## The Young's modulus, band gap and lattice parameter c of crystals of space group I-4m2 that contain antimony

Here we collect calculated values of the Young's modulus, band gap and lattice parameter c for 12 crystals of space group I-4m2 that contain antimony. Every value comes from LDA calculations run in CP2K.

| crystal | Young's modulus (GPa) | band gap (eV) | c (Å) |
|---|---|---|---|
| B3SbAs2 | 269 | 0.865 | 14.677 |
| Al3SbAs2 | 97 | 1.236 | 17.317 |
| Al2InSbP2 | 96 | 0.924 | 17.355 |
| AlGa2Sb3 | 84 | 0.499 | 18.184 |
| Al2GaSb3 | 83 | 0.780 | 18.211 |
| GaIn2Sb2P | 74 | 0.000 | 18.402 |
| AlIn2Sb2P | 74 | 0.250 | 18.416 |
| Al2InSb3 | 73 | 0.926 | 18.631 |
| Ga5In3Sb8 | 68 | 0.000 | 12.472 |
| In3SbAs2 | 66 | 0.000 | 18.487 |
| In2BSb3 | 66 | 0.000 | 18.800 |
| GaIn2Sb3 | 64 | 0.000 | 19.045 |

As a general trend, a crystal with a higher Young's modulus tends to have a larger band gap too. Compare AlGa2Sb3 with Al2InSb3. The Young's modulus is 84 GPa for AlGa2Sb3 and 73 GPa for Al2InSb3, so AlGa2Sb3 has the higher Young's modulus, but its band gap is smaller: 0.499 eV against 0.926 eV. Averaged over the 3 crystals that contain arsenic, the Young's modulus is 144 GPa. For the remaining crystals it is 76 GPa.

Keep in mind that LDA usually underestimates band gaps compared with measurement.